## Results for crystals of space group I4/mmm that contain selenium: density and volume per atom

We calculated the density and volume per atom of 13 crystals of space group I4/mmm that contain selenium with PBE. The runs were done in the unnamed plane-wave code. The table below collects the results. Measured volumes are usually slightly smaller than those from PBE. The calculated densities are thus slightly too low.

```
crystal    density (g/cm³)  volume per atom (Å³)
Ca2Se                  3.0                  29.8
Sn3SeS2                5.3                  26.0
Se                     4.0                  32.4
SbSe2                  6.6                  23.6
Cd3TeSe2               5.3                  32.4
AlSe3                  4.3                  25.8
Mg3Cd2Se5              5.2                  22.1
Pb3TeSe2               7.9                  31.9
ZnSe3                  6.0                  21.0
Sc4GeSe                3.2                  28.3
Be2Se                  2.4                  22.6
Mg7Se                  2.3                  22.8
Mg2Se                  3.2                  22.0
```

The density and the volume per atom show no clear relation in this table. We obtain density as mean atomic mass over volume per atom. A factor of 1.6605 converts u/Å³ to g/cm³. At 7.9 g/cm³, Pb3TeSe2 shows the highest density of the set. Mg7Se shows the lowest, with 2.3 g/cm³. The series Be2Se 2.4 g/cm³, Mg2Se 3.2 g/cm³, Ca2Se 3.0 g/cm³ replaces one element by its heavier group neighbours. The density rises at some steps and falls at others. Cd3TeSe2 and Mg3Cd2Se5 nearly match in density (5.3 g/cm³ against 5.2 g/cm³). In volume per atom they differ clearly (32.4 Å³ against 22.1 Å³).